Computed band gap and formation energy across crystals that contain lithium

For this screening we calculated the band gap and formation energy of 8 crystals that contain lithium using PBEsol as implemented in VASP, and the results are collected in the table. The column with the mean atomic mass needs no calculation, since it follows from the chemical formula.

```
crystal,structure,mean atomic mass (u),band gap (eV),formation energy (eV/atom)
BaLiH3,cubic perovskite,29.5,2.2,-0.59
Li2Cd2Pd3Pt9,Fmm2,144.6,0.0,-0.26
Li3In2Bi2,C2/m,95.5,0.0,-0.21
LiAlF4,P-43m,18.3,7.0,-3.26
Li6TaNb2O6,P-31m,33.6,0.0,-1.79
KLi3Br4,Pm-3m,47.4,4.1,-1.59
LiOsO3,R-3c,49.0,0.0,-1.40
Li8Cd4PdSn3,Pm-3m,60.5,0.0,-0.34
```

The formation energy spans from -3.26 eV/atom for LiAlF4 up to -0.21 eV/atom for Li3In2Bi2. Crystals with a higher formation energy mostly have a higher mean atomic mass as well, though the trend is not strict. Not every crystal fits, though. BaLiH3 has a formation energy of -0.59 eV/atom against -1.59 eV/atom for KLi3Br4, but its mean atomic mass, at 29.5 u, is lower than the 47.4 u of KLi3Br4.